# Band gap and electron affinity of films with (11-20) faces that contain selenium

10 films with (11-20) faces that contain selenium were calculated with WC in GPAW. The table gives their band gap and electron affinity. Before the calculations, each structure was relaxed using r2SCAN.

```
crystal           crystal structure   film  band gap (eV)  electron affinity (eV)
MgZnSeS(11-20)                  R3m  4.0 Å          3.178                   3.191
Zn2BeSeS2(11-20)               P3m1  5.6 Å          2.441                   3.580
ZnCdSe2(11-20)                  R3m  4.1 Å          2.318                   3.498
Ca2TeSe(11-20)                  R3m  7.1 Å          2.173                   2.636
ZnCdTeSe(11-20)                 R3m  4.3 Å          2.078                   3.522
MgHgTeSe(11-20)                 R3m  6.7 Å          1.437                   3.917
ZnHgSeS(11-20)                 P3m1  8.1 Å          1.396                   4.468
Sn3Te2Se(11-20)               P-3m1  8.7 Å          0.684                   3.804
GeSnTeSe(11-20)                 R3m  6.3 Å          0.603                   4.251
MgPbSe2(11-20)                 R-3m  6.1 Å          0.181                   4.259
```

The electron affinity is largest for ZnHgSeS(11-20) at 4.468 eV and smallest for Ca2TeSe(11-20) at 2.636 eV. A larger electron affinity tends to go with a smaller band gap in this set. Compare Zn2BeSeS2(11-20) with Ca2TeSe(11-20): electron affinity 3.580 eV and 2.636 eV, band gap 2.441 eV and 2.173 eV. Here the larger electron affinity comes with the larger band gap.